Listed below are 13 crystals that contain arsenic together with their elastic constant C33 and Debye temperature, as calculated in UPET 0.3.1 at the PET-MAD-S 1.6 level. We include the mean atomic mass for comparison, but it is derived from the formula rather than from the calculations.

| crystal | structure | mean atomic mass (u) | C33 (GPa) | elastic Debye temperature (K) |
|---|---|---|---|---|
| Zr2Hf2AsC3 | R-3m | 81.30 | 335 | 505.6 |
| GaIn2SbAs2 | P3m1 | 95.16 | 101 | 232.1 |
| Al3Ga4As7 | R3m | 63.16 | 136 | 343.9 |
| As3Se2S | P-3m1 | 69.13 | 78 | 238.0 |
| In5As4P | R3m | 90.48 | 104 | 234.8 |
| In3As2P | P3m1 | 87.55 | 107 | 242.9 |
| Al4SbAs3 | P3m1 | 56.81 | 138 | 345.8 |
| Al7Sb5As2 | R3m | 67.68 | 112 | 299.1 |
| AlGa4As5 | R3m | 68.05 | 134 | 332.4 |
| BeInAs | P6_3/mmc | 66.25 | 30 | 213.0 |
| MgPbAsP | R3m | 84.35 | 84 | 215.9 |
| KSr2AsCl2 | P-6m2 | 60.03 | 55 | 206.1 |
| Cu4SbAs | P4mm | 75.14 | 176 | 211.1 |

For the Debye temperature, the extremes are Zr2Hf2AsC3 (505.6 K) and KSr2AsCl2 (206.1 K), the former being the highest and the latter the lowest. There is a tendency, rather than a strict rule, for a higher elastic constant C33 to accompany a higher Debye temperature. One case running against this is Cu4SbAs, whose elastic constant C33 (176 GPa) exceeds that of As3Se2S (78 GPa) while its Debye temperature (211.1 K) is lower than that of As3Se2S (238.0 K). The mean Debye temperature is 330.3 K among the 4 crystals that contain aluminium and 255.5 K among those that do not.